The table below lists the minimum optical phonon frequency and mean nearest-neighbour distance of 7 crystals of three elements, all calculated with r2SCAN in VASP 6.6.1.

```
crystal,min. optical phonon at Γ (cm⁻¹),mean nearest-neighbour distance (Å)
BaPtSi3 (I4mm),117.55,2.651
In3BN4 (P-43m),123.65,1.838
LaScO3 (cubic perovskite),-147.90,2.195
KCuH3 (cubic perovskite),193.77,1.999
GaIn3As4 (R3m),38.13,2.571
ZrPdSn (half-Heusler),173.32,2.755
Hf3TiO8 (Cmmm),-273.23,2.133
```

At the top end of the minimum optical phonon frequency range sits KCuH3 with 193.77 cm⁻¹, and at the bottom end sits Hf3TiO8 with -273.23 cm⁻¹. Knowing the minimum optical phonon frequency of a crystal in this set tells you little about its mean nearest-neighbour distance.

In the phonon table, a negative frequency stands for an imaginary one. It means the structure is not stable in this form.